**Maximum shift of a host atom and outward shift of the neighbours of cadmium vacancies**

This page collects the calculated maximum shift of a host atom and outward shift of the neighbours of 8 cadmium vacancies, obtained with PBEsol in VASP.

| crystal | crystal structure | defect | max. shift of a host atom (Å) | mean outward shift of neighbours (Å) |
|---|---|---|---|---|
| Cd2TeS | R3m | Cd vacancy (next to 1 S and 3 Te), cell of 27 atoms | 0.464 | -0.379 |
| CdO | wurtzite | Cd vacancy, cell of 35 atoms | 0.863 | 0.324 |
| CdSnAsP | R3m | Cd vacancy, cell of 27 atoms | 0.621 | -0.498 |
| MgCdS2 | P3m1 | Cd vacancy, cell of 35 atoms | 0.126 | -0.088 |
| Na5Cd2As3 | I4/mmm | Cd vacancy, cell of 29 atoms | 0.499 | 0.119 |
| CdCl2 | – | Cd vacancy, sheet, cell of 35 atoms | 0.159 | 0.152 |
| Cd5SeS4 | R3m | Cd vacancy (site 5 of 5), cell of 29 atoms | 0.288 | -0.260 |
| Al2CdSe4 | spinel | Cd vacancy, cell of 27 atoms | 0.086 | -0.080 |

No clear trend connects maximum shift of a host atom with outward shift of the neighbours in this table.